# Computed density and volume per atom for crystals that contain phosphorus

For 13 crystals that contain phosphorus, the table gives the density and volume per atom as calculated with PBEsol in VASP.

| crystal | structure | density (g/cm³) | volume per atom (Å³) |
|---|---|---|---|
| Al7InP8 | R3m | 2.72 | 21.04 |
| VPO5 | P4/n | 3.35 | 11.45 |
| Si3Ge3P8 | C2 | 3.48 | 18.75 |
| Al3Ga3PN5 | P3m1 | 4.43 | 12.21 |
| Ga4InAs2P3 | R3m | 4.77 | 22.15 |
| MgIn4P4O | P-43m | 5.10 | 20.29 |
| In7As3P4 | Cm | 5.14 | 26.57 |
| Ga3In3As4P2 | Pm | 5.18 | 24.45 |
| In5Sb4P | R3m | 5.54 | 32.71 |
| SbAs2P | Pm | 5.55 | 22.65 |
| BaNi2P2 | I4/mmm | 5.95 | 17.67 |
| TaNbP2O8 | Immm | 6.79 | 9.46 |
| Ta3AsP2 | Cm | 11.76 | 15.99 |

In5Sb4P has the largest volume per atom in the table (32.71 Å³), and TaNbP2O8 has the smallest volume per atom (9.46 Å³). Across the table, the volume per atom does not follow the density in any clear way. The density of a crystal is its mean atomic mass over its volume per atom. A factor of 1.6605 converts this ratio from u/Å³ to g/cm³. Close agreement in density, 5.54 g/cm³ for In5Sb4P and 5.55 g/cm³ for SbAs2P, comes with a clear difference in volume per atom, 32.71 Å³ and 22.65 Å³. The 6 crystals that contain indium have a mean volume per atom of 24.54 Å³, and the others one of 15.45 Å³.